The table lists 9 crystals of space group R-3 with their Poisson's ratio, formation energy and bulk modulus. We calculate all values with PET-OMAD-S in UPET.

```
crystal,Poisson's ratio,formation energy (eV/atom),bulk modulus (GPa)
AlInSe3,0.34,-0.6269,70.86
Mo6SbSe8,0.28,-0.4659,68.48
LiW6Se8,0.30,-0.4515,55.22
Pd3PtAs8,0.29,-0.3901,124.11
Ta3Nb3GaPt,0.32,-0.3175,184.48
AlInTe3,0.39,-0.2711,51.12
CuAu5Sn6,0.37,-0.1803,84.51
Sb3Se8,0.34,-0.0576,41.18
CuAg5Sn6,0.40,0.0086,69.66
```

At the top of the formation energy scale stands CuAg5Sn6, with 0.0086 eV/atom. At the bottom stands AlInSe3, with -0.6269 eV/atom. The Poisson's ratio and the formation energy tend to rise together. A higher Poisson's ratio usually goes with a higher formation energy. An exception is AlInSe3 against Pd3PtAs8. Its Poisson's ratio is higher (0.34 against 0.29), yet its formation energy is lower (-0.6269 eV/atom against -0.3901 eV/atom). AlInTe3 and Sb3Se8 also break the trend. AlInTe3 has the higher Poisson's ratio, 0.39 against 0.34. Yet its formation energy is lower than that of Sb3Se8, -0.2711 eV/atom against -0.0576 eV/atom.